For 16 point defects in crystals that contain tellurium, the maximum shift of a host atom, defect formation energy and outward shift of the neighbours below were calculated with PET-OMat-S in UPET.

| crystal | crystal structure | defect | max. shift of a host atom (Å) | defect formation energy (eV) | mean outward shift of neighbours (Å) |
|---|---|---|---|---|---|
| Mg2ZnCdTe4 | P3m1 | Zn-on-Cd antisite, cell of 32 atoms | 0.14 | −0.01 | −0.1 |
| Bi3SbTe3Se3 | – | Te vacancy (next to 4 Bi and 2 Sb), sheet, cell of 19 atoms | 0.32 | 1.81 | −0.1 |
| BiSbTe3 | – | Te-on-Bi antisite, sheet, cell of 20 atoms | 0.10 | 1.06 | −0.1 |
| Ti5Te4 | I4/m | Te vacancy, cell of 26 atoms | 0.18 | 3.61 | −0.1 |
| MgZn2Cd2Te5 | R3m | Zn vacancy (site 1 of 2), cell of 29 atoms | 0.26 | 2.25 | 0.0 |
| Pb2TeSe | R-3m | Te-on-Pb antisite (next to 3 Se and 3 Te), cell of 32 atoms | 0.31 | 1.78 | 0.0 |
| GeSb2Te4 | R-3m | Ge vacancy, cell of 27 atoms | 0.16 | 0.45 | 0.0 |
| MgCdTe2 | R3m | Cd-on-Te antisite (next to 1 Cd and 3 Mg), −2% biaxial strain in the (0001) plane, cell of 28 atoms | 0.33 | 3.38 | 0.0 |
| PbTe | rock salt | Pb vacancy, cell of 31 atoms | 0.05 | 1.72 | 0.0 |
| Pb2TeS | R-3m | Te vacancy, cell of 27 atoms | 0.26 | 1.88 | 0.0 |
| SrHfSb2Te2 | P4mm | Hf-on-Sb antisite, cell of 24 atoms | 0.54 | −0.03 | 0.0 |
| Zn2BeHgTe4 | Pm | Be vacancy, cell of 31 atoms | 0.16 | 1.27 | 0.0 |
| Cd8TeSe3S4 | Pm | Te-on-Cd antisite (site 3 of 8), cell of 32 atoms | 0.34 | 2.72 | 0.1 |
| In2TeSe | P4/mmm | Se-on-In antisite (next to 4 Se and 2 Te), cell of 32 atoms | 0.35 | 0.99 | 0.2 |
| TiSn3TeS7 | R3m | S vacancy (site 3 of 3), cell of 23 atoms | 0.22 | 1.00 | 0.2 |
| NiTe2 | CdI2 type | Te-on-Ni antisite, cell of 27 atoms | 0.30 | 2.54 | 0.3 |

Here the maximum shift of a host atom does not follow the defect formation energy in any clear pattern.

All defects are neutral. Their energies refer to atoms exchanged with the pure elements.